**Volume per atom and density of crystals of four elements**

We calculated the volume per atom and density of 7 crystals of four elements with PET-MAD-S 1.6+D3(BJ), using UPET. The results are collected in the table. We did not compute the mean atomic mass. It was obtained from the chemical formula.

```
crystal             volume per atom (Å³)  density (g/cm³)  mean atomic mass (u)
Ga4Tl4Se5S3 (P3m1)                26.344             6.25                  99.2
Ba2TiSnO6 (Pmm2)                  13.424             6.65                  53.7
WMoTe2S2 (P3m1)                   21.140             7.84                  99.9
YScAl4N6 (Pm)                      9.961             4.53                  27.2
Si2GeSnO8 (Pmmm)                   9.178             5.66                  31.3
Ga3CuP2Te2 (P-4m2)                23.184             5.28                  73.7
YScSi2O7 (C2)                     12.061             3.78                  27.5
```

At the top of the range for volume per atom was Ga4Tl4Se5S3 with 26.344 Å³. At the bottom was Si2GeSnO8 with 9.178 Å³. In most cases, the crystals with the higher mean atomic mass also showed the larger volume per atom. WMoTe2S2 and Ga4Tl4Se5S3 went against the tendency. The mean atomic mass was higher for WMoTe2S2 (99.9 u) than for Ga4Tl4Se5S3 (99.2 u), while the volume per atom of WMoTe2S2 (21.140 Å³) was smaller than that of Ga4Tl4Se5S3 (26.344 Å³). Averaged over the 3 crystals that contain oxygen, the volume per atom was 11.554 Å³. For the remaining crystals the mean was 20.157 Å³.